**Crystals of space group Fd-3m and their net spin moment per atom, formation energy and band gap on the k-point mesh**

We ran PBE+U calculations in VASP 6.6.1 on 9 crystals of space group Fd-3m, and what you see in the table are the resulting net spin moment per atom, formation energy and band gap on the k-point mesh. A gap below 0.1 eV counts as zero.

| crystal | net moment per atom (μB) | formation energy (eV/atom) | gap on the k-point mesh (eV) |
|---|---|---|---|
| Mn2Os2O7 | 0.72 | -1.62 | 0.00 |
| Ni2Pb2OF6 | 0.00 | -2.24 | 2.22 |
| VInO2 | 0.50 | -1.57 | 0.00 |
| LiCoO2 | 0.00 | -1.78 | 2.39 |
| Gd2Pt2O7 | 1.27 | -2.41 | 1.15 |
| Gd2Ge2O7 | 0.00 | -2.98 | 2.62 |
| CsMn2F6 | 1.00 | -2.97 | 0.00 |
| Fe2Ir2O7 | 0.73 | -1.28 | 0.00 |
| Nb2Mn2O7 | 0.00 | -2.60 | 2.04 |

A crystal with a larger net spin moment per atom here usually has a smaller band gap on the k-point mesh, though it isn't a strict rule. Against the trend, Gd2Pt2O7 has a larger net spin moment per atom than Mn2Os2O7, 1.27 μB against 0.72 μB, and a band gap on the k-point mesh that is larger, 1.15 eV against 0.00 eV.